### Densities of states near the Fermi level of crystals that contain phosphorus from calculation

The following table reports calculated densities of states near the Fermi level for 11 crystals that contain phosphorus, obtained with LDA in GPAW. The crystal structures used in these calculations had been relaxed beforehand with r2SCAN+D3(BJ). The column for the mean atomic mass contains values derived from the chemical formulae, not from the calculations.

| crystal | mean atomic mass (u) | DOS within 0.2 eV of the Fermi level (states/eV per atom) |
|---|---|---|
| VP2S6 (R3) | 33.92 | 0.59 |
| ScIn2AsP2 (P-6m2) | 68.58 | 0.12 |
| GeP (R3m) | 51.80 | 0.06 |
| SiP2C (Pmn2_1) | 25.51 | 0.09 |
| AlB2PN2 (P3m1) | 17.93 | 0.12 |
| TiSiP2I2 (Pm) | 65.28 | 0.31 |
| AlPTe4 (I222) | 94.73 | 0.25 |
| SiGeP2Cl2 (Pmm2) | 38.93 | 0.33 |
| InB2PN2 (P3m1) | 32.57 | 0.13 |
| SnP (R3m) | 74.84 | 0.08 |
| GaB2PN2 (P3m1) | 25.06 | 0.13 |

Values of the density of states near the Fermi level span the interval between 0.06 states/eV per atom, found for GeP, and 0.59 states/eV per atom, found for VP2S6. No systematic correlation between the density of states near the Fermi level and the mean atomic mass is apparent in these data.